### Calculated maximum zone-centre phonon frequency without LO shift, volume per atom and density of states near the Fermi level for crystals that contain tantalum

The workflow computed maximum zone-centre phonon frequency without LO shift, volume per atom and density of states near the Fermi level for 6 crystals that contain tantalum. It used LAK as the method and VASP 6.6.1 as the program. The results are collected in the following table. The mean atomic mass is fixed by the composition. The calculations play no part in it.

```
crystal     structure  max. phonon at Γ, no LO shift (cm⁻¹)  mean atomic mass (u)  volume per atom (Å³)  DOS within 0.2 eV of the Fermi level (states/eV per atom)
TaB2           P6/mmm                                 797.2                  67.5                   9.3                                                        0.3
TaC       zinc blende                                 614.8                  96.5                  14.3                                                        0.3
TaC         rock salt                                 530.2                  96.5                  11.3                                                        0.3
TaN         rock salt                                 378.4                  97.5                  10.9                                                        0.4
TaNiSi   half-Heusler                                 294.6                  89.2                  15.3                                                        0.6
TaRu        CsCl type                                 148.2                 141.0                  16.3                                                        1.5
```

As a rule, the maximum zone-centre phonon frequency without LO shift is lower in crystals whose density of states near the Fermi level is higher.